### Table of defect formation energy, outward shift of the neighbours and maximum shift of a host atom for point defects in crystals that contain tin

Below are 12 point defects in crystals that contain tin. We calculated their defect formation energy, outward shift of the neighbours and maximum shift of a host atom with MACE-MPA-0, using MACE.

```
crystal,crystal structure,defect,defect formation energy (eV),mean outward shift of neighbours (Å),max. shift of a host atom (Å)
GeSn3O8,Cmmm,"O vacancy (site 2 of 3), cell of 23 atoms",4.051,-0.2,0.77
Si6SnPb,R3m,"Si-on-Sn antisite, cell of 32 atoms",-0.164,-0.2,0.20
SiGe6Sn,P3m1,"Ge-on-Sn antisite, cell of 32 atoms",-0.185,-0.1,0.15
SnSe,rock salt,"Se-on-Sn antisite, cell of 32 atoms",1.100,0.0,0.03
CuAu5Sn6,P-3m1,"Sn vacancy (site 1 of 3), cell of 35 atoms",1.046,0.0,0.08
Ta3Sn,Pm-3n,"Ta vacancy, cell of 31 atoms",1.831,0.0,0.11
Sc2Ni2SnTe,R3m,"Sn-on-Te antisite, cell of 24 atoms",0.541,0.0,0.04
InCuSnO4,Imma,"In-on-Cu antisite, cell of 28 atoms",-1.568,0.1,0.32
Ba2ZrSnO6,Fm-3m,"Ba vacancy, cell of 39 atoms",7.468,0.1,0.11
TiGe2SnO8,Cmmm,"Sn-on-Ge antisite, cell of 24 atoms",0.087,0.1,0.14
HfSnO4,P-42_1m,"Hf vacancy, cell of 47 atoms",16.720,0.1,0.23
SiGeSn2,R3m,"Sn-on-Ge antisite, cell of 28 atoms",0.242,0.1,0.13
```

The maximum shift of a host atom is largest for the O vacancy in GeSn3O8 (0.77 Å) and smallest for the Se-on-Sn antisite in SnSe (0.03 Å). In this table, defect formation energy and maximum shift of a host atom show no clear relation. Group the crystals by whether they contain oxygen. The 5 that do have a mean maximum shift of a host atom of 0.31 Å. Those that do not have a mean of 0.11 Å. Defect energies here refer to the pure elements as the source and sink of atoms. The defects are neutral.